# Elastic constant C11 and effective hole mass in a set of crystals that contain molybdenum

The table lists 16 crystals that contain molybdenum. For each, it gives the elastic constant C11 and effective hole mass. All values were calculated with PBE+D3(BJ) in VASP.

```
crystal    structure  C11 (GPa)  hole mass (mₑ)
WMoO4          P-6m2     501.77            0.49
WMoS4          P-6m2     243.01            0.67
MoS2        P6_3/mmc     232.23            0.71
WMo3S8         P-6m2     237.63            0.72
MoSeS            R3m     210.39            0.77
MoTeSe         P-6m2     160.77            0.77
Mo2SeS3         P3m1     220.04            0.79
MoSeS         P6_3mc     208.28            0.79
MoTeS            R3m     180.27            0.86
Mo2TeSeS2        R3m     196.31            0.88
Mo2Se3S        P-3m1     196.14            0.93
W2Mo2TeS7       P3m1     230.52            0.98
MoTeSe           R3m     159.49            1.05
MoTeSe        P6_3mc     159.23            1.08
MoAsBr           R3m     161.97            1.15
V2MoSiO10        P-4     136.51            3.09
```

A larger effective hole mass mostly goes with a lower elastic constant C11. The link is not strict. W2Mo2TeS7 and MoTeSe (P-6m2) break this trend. W2Mo2TeS7 has the larger effective hole mass of the two, 0.98 mₑ against 0.77 mₑ. Yet its elastic constant C11 is higher: 230.52 GPa against 160.77 GPa. Averages help here. The 4 crystals that contain tungsten reach a mean elastic constant C11 of 303.23 GPa. The rest give a mean of 185.14 GPa. Among these crystals, WMoO4 has the highest elastic constant C11. V2MoSiO10 has the lowest one.